**Calculated density and lattice parameter a of crystals with the antifluorite structure**

Calculations with MACE-MPA-0 in MACE gave the density and lattice parameter a shown here. The set covers 8 crystals with the antifluorite structure. The column of mean atomic mass needs no calculation. The formula fixes it.

\begin{tabular}{lrrr}
\hline
crystal & density (g/cm³) & mean atomic mass (u) & a (Å) \\
\hline
Ni2Si & 6.376 & 48.49 & 5.33 \\
Zn2Pt & 10.207 & 108.61 & 5.96 \\
Ga2Pt & 10.246 & 111.51 & 6.01 \\
Ti2Pt & 8.466 & 96.94 & 6.11 \\
Ag2S & 6.761 & 82.60 & 6.24 \\
Al2Sn & 3.913 & 57.56 & 6.64 \\
Hg2Sn & 9.707 & 173.30 & 7.09 \\
K2Te & 2.457 & 68.60 & 8.22 \\
\hline
\end{tabular}

The density is highest for Ga2Pt and lowest for K2Te. The two values are 10.246 g/cm³ and 2.457 g/cm³. In most cases, where the mean atomic mass is higher, the density is higher. Compare K2Te and Ni2Si. K2Te has the higher mean atomic mass, 68.60 u against 48.49 u. Its density, 2.457 g/cm³, is still lower than the 6.376 g/cm³ of Ni2Si. K2Te is less dense than Ni2Si, although its atoms are heavier. The reason is volume. The volume per atom of K2Te is 46.4 Å³. For Ni2Si it is 12.6 Å³. Density is mass over volume per atom.